**Crystals that contain nitrogen compared by effective hole mass and effective electron mass**

Here we collect the effective hole mass and effective electron mass of 13 crystals that contain nitrogen. Every value was calculated with WC, using GPAW 26.7.0.

| crystal | structure | hole mass (mₑ) | electron mass (mₑ) |
|---|---|---|---|
| InBN2 | P3m1 | 0.381 | 0.18 |
| ScAlGa2N4 | P3m1 | 0.570 | 0.24 |
| YAlN2 | R-3m | 0.454 | 0.31 |
| GaBN2 | P3m1 | 0.677 | 0.36 |
| BN | zinc blende | 0.522 | 0.38 |
| YGaN2 | R-3m | 0.683 | 0.40 |
| AlB2N3 | Imm2 | 0.766 | 0.40 |
| GaBN2 | R3m | 0.559 | 0.44 |
| AlBN2 | P3m1 | 0.832 | 0.49 |
| NaCNO | R3m | 2.525 | 0.66 |
| Cu2CN2 | I4/mmm | 0.835 | 0.69 |
| TiSi5N8 | F-43m | 0.837 | 1.43 |
| NaN3 | R-3m | 2.279 | 1.48 |

A larger effective hole mass mostly goes with a larger effective electron mass here, although the trend is not strict. Not all crystals follow this pattern. The effective hole mass is larger for ScAlGa2N4 (0.570 mₑ) than for BN (0.522 mₑ), whereas the effective electron mass of ScAlGa2N4 (0.24 mₑ) is smaller than that of BN (0.38 mₑ). Comparing GaBN2 (P3m1) with GaBN2 (R3m) gives a further exception. Although GaBN2 (P3m1) has the larger effective hole mass of the two (0.677 mₑ versus 0.559 mₑ), its effective electron mass is smaller: 0.36 mₑ for GaBN2 (P3m1) and 0.44 mₑ for GaBN2 (R3m). No crystal here goes above the effective hole mass of NaCNO, which is 2.525 mₑ, or below that of InBN2, which is 0.381 mₑ. AlBN2 0.832 mₑ, GaBN2 (P3m1) 0.677 mₑ, InBN2 0.381 mₑ: along this series, where one element moves down its group, the effective hole mass falls at every step.